This table gives ionisation energy and electron affinity for 12 sheets that contain tellurium. The values are not measured. They were calculated with r2SCAN, using GPAW. All structures had first been relaxed with PBE+D3(BJ). The properties were then calculated with another method.

```
crystal,form,ionisation energy (eV),electron affinity (eV)
WTeS,2 layers,3.7,3.103
Sb2Te3,2 layers,4.7,4.163
Cr2SiGeTe6,single layer,5.1,4.456
CrSiTe3,single layer,5.1,4.293
Ga2TeSe,2 layers,5.2,3.768
Bi2Te2Se,2 layers,5.2,4.501
GaInTeSe,2 layers,5.3,3.731
Bi2Te2S,2 layers,5.3,4.470
MoTeS,single layer,5.3,3.963
HfTeS,"turned 180°, S over Hf",5.5,5.295
GaTe,single layer,5.6,3.729
InTe,single layer,5.7,3.763
```

InTe has the highest ionisation energy, 5.7 eV. WTeS has the lowest, 3.7 eV. The electron affinity does not follow the ionisation energy in any clear way for these crystals.